**Formation energy, elastic constant C33 and elastic constant C11 in a set of crystals that contain tungsten**

Calculations with PBEsol, run in VASP 6.6.1, provide the formation energy, elastic constant C33 and elastic constant C11 of the 8 crystals that contain tungsten listed below.

| crystal | formation energy (eV/atom) | C33 (GPa) | C11 (GPa) |
|---|---|---|---|
| WSeO6 (P4mm) | -1.150 | 67.8 | 321 |
| WSe3 (P6/mmm) | 0.202 | 163.3 | 127 |
| Ti3Zn2W (P4/mmm) | -0.171 | 170.4 | 204 |
| Ba2CaWO6 (I4/m) | -2.928 | 241.4 | 199 |
| Ti2TaWN2 (P4mm) | -0.663 | 288.8 | 436 |
| Ni4W (I4/m) | -0.130 | 348.9 | 373 |
| HfW2C3 (P-3m1) | -0.269 | 536.7 | 598 |
| NbWC2 (P4/mmm) | -0.234 | 782.6 | 599 |

The formation energy ranges from -2.928 eV/atom for Ba2CaWO6 to 0.202 eV/atom for WSe3. Knowing the elastic constant C11 of a crystal in the table gives little indication of its formation energy.